The table lists the Poisson's ratio, phonon-limited resistivity at 300 K and elastic constant C12 of 12 crystals of two elements, calculated with PBEsol in the unnamed code.

| crystal | structure | Poisson's ratio | resistivity from phonons at 300 K (μΩ cm) | C12 (GPa) |
|---|---|---|---|---|
| TaW7 | Im-3m | 0.2884 | 4.24 | 197.7 |
| InAg5 | R32 | 0.3787 | 4.70 | 104.1 |
| Nb2Mo3 | R-3m | 0.3238 | 5.17 | 169.4 |
| LiMg | CsCl type | 0.2303 | 6.77 | 21.1 |
| TaMo7 | P4/mmm | 0.3036 | 7.04 | 216.8 |
| GaRu | CsCl type | 0.3025 | 11.23 | 175.3 |
| Nb2Si | CdI2 type | 0.3773 | 16.85 | 110.6 |
| Pt7Sn | Fm-3m | 0.3929 | 23.13 | 224.5 |
| Zr3C2 | P-3m1 | 0.3120 | 29.69 | 97.9 |
| Nb3Al5 | P4/mmm | 0.3103 | 47.19 | 154.9 |
| Ti3Cu | Pm-3n | 0.3045 | 51.67 | 80.5 |
| Ti2N | P-31m | 0.2889 | 89.47 | 136.9 |

The Poisson's ratio ranges from 0.2303 for LiMg to 0.3929 for Pt7Sn. The table reveals no clear link between the elastic constant C12 and the Poisson's ratio.